## Table of transverse speed of sound and volume per atom for crystals that contain gallium

This table gives 13 crystals that contain gallium with their transverse speed of sound and volume per atom, calculated in GPAW with PBEsol.

\begin{tabular}{lrrr}
\hline
crystal & structure & transverse speed of sound (km/s) & volume per atom (Å³) \\
\hline
GaIn2Sb3 & Imm2 & 2.037 & 32.27 \\
GaAgTe2 & P-4m2 & 1.651 & 29.83 \\
AlGa3Sb4 & P-43m & 2.425 & 28.68 \\
BaGa2 & P6/mmm & 2.215 & 28.19 \\
AlGaBiAs & I2\_12\_12\_1 & 2.253 & 27.00 \\
GaInTl2Se4 & I-42m & 1.448 & 26.14 \\
Ga2GeSe & I-42d & 2.491 & 23.87 \\
Ga4Ge2SeS & I-4 & 2.595 & 23.04 \\
Ga3AlAs4 & P-43m & 2.918 & 23.01 \\
Ga4Si2SeS & I-4 & 2.892 & 22.51 \\
Ga2SiS & I-42d & 3.055 & 21.73 \\
Ga12Mo & Im-3 & 2.530 & 16.62 \\
LiGaS2 & P-3m1 & 3.135 & 16.27 \\
\hline
\end{tabular}

Transverse speed of sound spans from 1.448 km/s for GaInTl2Se4 to 3.135 km/s for LiGaS2. Crystals with a higher transverse speed of sound mostly have a smaller volume per atom, with some exceptions.

Compare AlGa3Sb4 and GaInTl2Se4. AlGa3Sb4 has a higher transverse speed of sound (2.425 km/s vs 1.448 km/s), but its volume per atom is larger: 28.68 Å³ vs 26.14 Å³. For Ga2GeSe and Ga12Mo, transverse speed of sound nearly matches (2.491 km/s vs 2.530 km/s), but volume per atom does not (23.87 Å³ vs 16.62 Å³). For the 4 crystals that contain sulfur, mean transverse speed of sound is 2.919 km/s. For all others it is 2.219 km/s.